We look at 7 crystals that contain silver. The table gives their effective electron mass and band gap. The values were calculated in VASP with HSE06. The atomic positions and cells had already been relaxed with r2SCAN. The mean atomic mass is not a calculated result. It follows from the formula.

```json
[
  {"crystal": "MgAg2GeSe4 (I-4)", "mean atomic mass (u)": 79, "electron mass (mₑ)": 0.15, "band gap (eV)": 1.580},
  {"crystal": "ZnCuAgGeS4 (I-4)", "mean atomic mass (u)": 55, "electron mass (mₑ)": 0.20, "band gap (eV)": 1.581},
  {"crystal": "TiZnCuAgS4 (I-4)", "mean atomic mass (u)": 52, "electron mass (mₑ)": 1.40, "band gap (eV)": 1.675},
  {"crystal": "Ag4SiGeS6 (P1)", "mean atomic mass (u)": 60, "electron mass (mₑ)": 0.23, "band gap (eV)": 2.004},
  {"crystal": "ZnCuAgSiS4 (I-4)", "mean atomic mass (u)": 49, "electron mass (mₑ)": 0.24, "band gap (eV)": 2.407},
  {"crystal": "AgPO3 (R-3)", "mean atomic mass (u)": 37, "electron mass (mₑ)": 0.43, "band gap (eV)": 2.869},
  {"crystal": "AgBO2 (I-42d)", "mean atomic mass (u)": 38, "electron mass (mₑ)": 0.48, "band gap (eV)": 2.887}
]
```

As a rule, the mean atomic mass is lower in the crystals whose effective electron mass is larger. The rule is not strict. TiZnCuAgS4 has a larger effective electron mass than AgPO3 (1.40 mₑ against 0.43 mₑ). Yet its mean atomic mass is higher: 52 u against 37 u. 3 crystals in the table contain germanium. Their mean effective electron mass is 0.19 mₑ. The other crystals have a mean effective electron mass of 0.64 mₑ.

Whether all of these crystals can be made is not shown by calculations of this kind. Some exist only on paper.